Calculated with PET-OMat-S in UPET 0.3.1, the elastic constant C11 and shear modulus of 9 crystals that contain silver are collected in the table below. Unlike the other columns, the mean atomic mass follows directly from the formula.

```
crystal     structure  mean atomic mass (u)  C11 (GPa)  shear modulus (GPa)
Co2NiAg        I4/mmm                 71.11     195.88                 51.2
Al2CuAg2          R3m                 66.65     138.70                 34.8
AgPd2Sn2         P3m1                111.63     135.28                 25.9
Li2AgN         P4/mmm                 33.94      90.01                 22.6
Ag5Bi             R32                124.72      85.35                 17.5
ZnAg2SiSe4        I-4                 78.14      69.50                 17.4
AlTlAg2S4         I-4                 71.92      68.12                 16.2
Cs2CrAgCl6      P-3m1                 63.84      19.84                  3.9
Cd7Ag           Fm-3m                111.84      60.70                  2.9
```

The elastic constant C11 ranges from 19.84 GPa for Cs2CrAgCl6 to 195.88 GPa for Co2NiAg. The elastic constant C11 and the shear modulus mostly rise together across the table. Cd7Ag and Cs2CrAgCl6 run against this tendency: Cd7Ag has the higher elastic constant C11 (60.70 GPa against 19.84 GPa), yet its shear modulus is lower, 2.9 GPa against 3.9 GPa.

Whether every one of these crystals can be made is not settled by such calculations. Some are known only on paper.